The table below lists the work function and mean nearest-neighbour distance of 8 films with (11-20) faces, as calculated with LDA in the unnamed plane-wave code.

| crystal | crystal structure | film | work function (eV) | mean nearest-neighbour distance (Å) |
|---|---|---|---|---|
| CoPt(11-20) | – | 8 Å, Co at the surface | 5.25 | 2.4790 |
| NiCu3(11-20) | R-3m | 6.2 Å | 4.83 | 2.3814 |
| Ga2BiAs(11-20) | R3m | 6.3 Å | 4.81 | 2.5017 |
| WMo2C3(11-20) | P-6m2 | 7.2 Å | 4.70 | 2.0933 |
| TaPbS2(11-20) | P6_3/mmc | 4.9 Å | 4.50 | 2.4908 |
| TaNbC2(11-20) | P-6m2 | 9.2 Å | 4.40 | 2.0694 |
| TiTaNbC3(11-20) | P3m1 | 6.2 Å | 4.36 | 2.0711 |
| VMoN2(11-20) | P6_3/mmc | 4.2 Å | 4.24 | 1.9682 |

Crystals with a larger work function tend to have a larger mean nearest-neighbour distance as well, although the relation is not strict. CoPt(11-20) and Ga2BiAs(11-20) form an exception: the larger work function belongs to CoPt(11-20) (5.25 eV, compared with 4.81 eV), whereas its mean nearest-neighbour distance (2.4790 Å) is smaller than that of Ga2BiAs(11-20) (2.5017 Å).

A similar departure is observed when NiCu3(11-20) is compared with TaPbS2(11-20). The work function is larger for NiCu3(11-20) (4.83 eV) than for TaPbS2(11-20) (4.50 eV), whereas the mean nearest-neighbour distance of NiCu3(11-20) (2.3814 Å) is smaller than that of TaPbS2(11-20) (2.4908 Å). For the 3 entries that contain tantalum, the mean work function amounts to 4.42 eV, as against 4.77 eV for the remainder. The largest work function in the table belongs to CoPt(11-20) (5.25 eV), the smallest to VMoN2(11-20) (4.24 eV).